### Crystals that contain magnesium: mean nearest-neighbour distance and minimum direct gap

The table lists the mean nearest-neighbour distance and minimum direct gap of 15 crystals that contain magnesium, calculated with r2SCAN in VASP. Unlike the other columns, the mean atomic mass is fixed by the formula alone.

```
crystal	structure	mean atomic mass (u)	mean nearest-neighbour distance (Å)	minimum direct gap (eV)
BaMgS2O7	Ama2	30.7	1.7148	0.903
MgSi2SnO6	C2/c	29.5	1.7335	3.663
Mg2TiGeO6	Cc	26.5	1.8166	4.288
MgCd4Se5	I-4m2	86.9	2.6320	1.367
MgCd2Hg3Se6	P3m1	110.4	2.6445	0.145
MgSnO3	R3m	38.2	1.9914	2.597
Mg5Te3Se2	C2/m	66.2	2.7831	1.471
La2MgTiO6	P4/mmm	44.6	2.0751	2.275
Mg2SnF6	P-62m	31.3	2.0455	4.591
MgPb2SeS2	I4/mmm	97.0	2.7106	1.581
Lu2MgTiO6	P4/mmm	51.8	2.0183	2.991
MgO	CsCl type	20.2	2.2662	4.591
MgGe2SeS2	I4/mmm	52.1	2.6876	0.684
Mg4HfTiSe8	P222_1	68.2	2.5682	0.992
Mg3Zn2CdO6	P3m1	34.3	1.9802	1.419
```

The 6 crystals that contain selenium have a mean minimum direct gap of 1.040 eV, the others a mean of 3.035 eV. Compared pair by pair, the crystal whose minimum direct gap is larger usually has the lower mean atomic mass. The tendency does not hold for MgPb2SeS2 and BaMgS2O7. Although MgPb2SeS2 has a larger minimum direct gap (1.581 eV against 0.903 eV), its mean atomic mass of 97.0 u is higher than the 30.7 u of BaMgS2O7. MgCd4Se5 is another exception: it has the larger minimum direct gap (1.367 eV against 0.684 eV for MgGe2SeS2), yet its mean atomic mass is higher (86.9 u against 52.1 u).